## Data set: volume per atom and density of crystals of space group F222 that contain germanium

The data set covers 8 crystals of space group F222 that contain germanium. For each of them the volume per atom and density were calculated in SevenNet with SevenNet-0, and the results are listed in the table.

```
crystal     volume per atom (Å³)  density (g/cm³)
VNiSi2Ge2                   13.7             6.27
VSiGe                       13.9             6.05
TiNiSi2Ge2                  14.5             5.88
TiMoSi2Ge2                  15.0             6.39
HfVSi2Ge2                   15.4             7.75
TiNbGe4                     16.4             7.27
HfSiGe                      16.9             9.15
LuVGe4                      17.3             8.26
```

A higher density mostly goes together with a larger volume per atom in this set, with some exceptions. Set against TiNiSi2Ge2, VNiSi2Ge2 breaks the pattern: with 6.27 g/cm³ its density is higher than the 5.88 g/cm³ of TiNiSi2Ge2, but with 13.7 Å³ its volume per atom is smaller than the 14.5 Å³ of TiNiSi2Ge2. Density is the mean atomic mass divided by the volume per atom. With the mass in u and the volume in Å³, multiplying the quotient by 1.6605 gives the density in g/cm³. Of all entries, LuVGe4 has the largest volume per atom, at 17.3 Å³, while VNiSi2Ge2 has the smallest volume per atom, at 13.7 Å³.